**Notes on crystals of space group Cmcm: net spin moment per atom, formation energy and volume per atom**

The table below covers 10 crystals of space group Cmcm. Its columns give the net spin moment per atom, formation energy and volume per atom. None of these values was measured. They come from PBE+U calculations in VASP 6.6.1. No calculation is behind the mean atomic mass. You can read it off the formula.

\begin{tabular}{lrrrr}
\hline
crystal & mean atomic mass (u) & net moment per atom (μB) & formation energy (eV/atom) & volume per atom (Å³) \\
\hline
Eu3ScBi5 & 171.7 & 0.782 & -0.660 & 31.70 \\
Eu2LuNi2P3 & 86.1 & 1.746 & -0.969 & 19.14 \\
Co2BiNO6 & 43.7 & 0.000 & -1.003 & 11.97 \\
VCo2SbO6 & 38.7 & 0.000 & -1.803 & 13.76 \\
V2RhO5 & 35.6 & 0.414 & -2.015 & 11.98 \\
FeReO3F2 & 46.9 & 0.429 & -2.167 & 13.48 \\
LiMgVO4 & 20.9 & 0.000 & -2.676 & 11.15 \\
HfTlNiF7 & 57.5 & 0.200 & -3.215 & 14.94 \\
Zr2MnO5 & 39.7 & 0.000 & -3.422 & 14.30 \\
KHfCoF7 & 41.0 & 0.300 & -3.445 & 14.47 \\
\hline
\end{tabular}

The 6 crystals that contain oxygen have a mean net spin moment per atom of 0.140 μB. For the others the mean is 0.757 μB. In most cases a larger net spin moment per atom goes with a higher mean atomic mass. V2RhO5 and Co2BiNO6 break the pattern. V2RhO5 has the larger net spin moment per atom, at 0.414 μB against 0.000 μB. Its mean atomic mass, 35.6 u, is lower than the 43.7 u of Co2BiNO6.